### Table of volume per atom and Young's modulus for crystals that contain carbon

We calculate the volume per atom and Young's modulus of 15 crystals that contain carbon. We use PET-OMAD-S and run the calculations in UPET. The table below shows the results.

```
crystal	volume per atom (Å³)	Young's modulus (GPa)
Rb2PtC2 (P-3m1)	25.6	46.0
ZrSiGeC (R3m)	18.3	57.5
Si7C (P3m1)	17.4	142.0
Si4GeC (C222_1)	16.3	177.6
Si3GeSnC3 (C2)	13.8	237.4
HfTaAlC (P-3m1)	15.2	249.7
Ti3V3Al2C4 (P3m1)	11.5	298.2
GeC (zinc blende)	11.9	335.4
Zr2Hf2CN3 (Cm)	11.8	373.9
Hf5TaCN5 (P3m1)	11.4	378.1
Zr2Hf2CN3 (I4/mmm)	11.8	380.8
ZrHfCN (P4/mmm)	12.0	393.7
HfTi2C3 (I4/mmm)	10.8	399.9
Ti3Ta2NbC6 (P2/m)	10.4	401.4
Ta3WC2N2 (Cm)	10.7	507.3
```

The Young's modulus ranges from 46.0 GPa for Rb2PtC2 to 507.3 GPa for Ta3WC2N2. The table shows a trend. The volume per atom is usually smaller in crystals whose Young's modulus is higher.

An exception is ZrHfCN against Ti3V3Al2C4. Its Young's modulus is higher (393.7 GPa against 298.2 GPa), yet its volume per atom is larger (12.0 Å³ against 11.5 Å³). Group the crystals. Those that contain silicon (4 of them) average 153.6 GPa in Young's modulus. The remaining ones average 342.2 GPa.